The table lists the band gaps of 16 crystals that contain gallium, calculated with PBE+D3 in GPAW. Before these calculations, the structures had been relaxed with a different method, PBEsol. The mean atomic mass follows from the formula of each crystal and therefore does not depend on the calculations.

| crystal | structure | mean atomic mass (u) | band gap (eV) |
|---|---|---|---|
| Al5GaN6 | P31m | 24 | 3.81 |
| GaAlN2 | P3m1 | 31 | 2.98 |
| Al5GaP6 | P31m | 33 | 1.74 |
| AlGa2P3 | Cm | 43 | 1.61 |
| Al4Ga4AsP7 | P3m1 | 42 | 1.18 |
| GaIn3P4 | R3m | 67 | 0.58 |
| AlGa3InAs5 | C2 | 73 | 0.52 |
| GaAlSb2 | R3m | 85 | 0.36 |
| Al4Ga3In3Sb10 | Pm | 94 | 0.29 |
| Ga4SbAs2P | P1 | 73 | 0.16 |
| AlGaIn2Se6 | P-6m2 | 80 | 0.00 |
| GaAgTeSe | P3m1 | 96 | 0.00 |
| GaIn3N4 | P3m1 | 59 | 0.00 |
| AlGa2SbAs2 | P3m1 | 73 | 0.00 |
| Ga3In3As2N4 | P3m1 | 63 | 0.00 |
| Ga2In2Te3Se | Pmm2 | 104 | 0.00 |

The mean band gap is 1.70 eV for the 4 crystals that contain nitrogen and 0.54 eV for all others. There is a general tendency for the band gap to be smaller where the mean atomic mass is higher. The tendency does not hold for GaAlSb2 and GaIn3N4. The mean atomic mass of GaAlSb2, 85 u, is higher than that of GaIn3N4, 59 u, but its band gap, 0.36 eV, is larger than the 0.00 eV of GaIn3N4.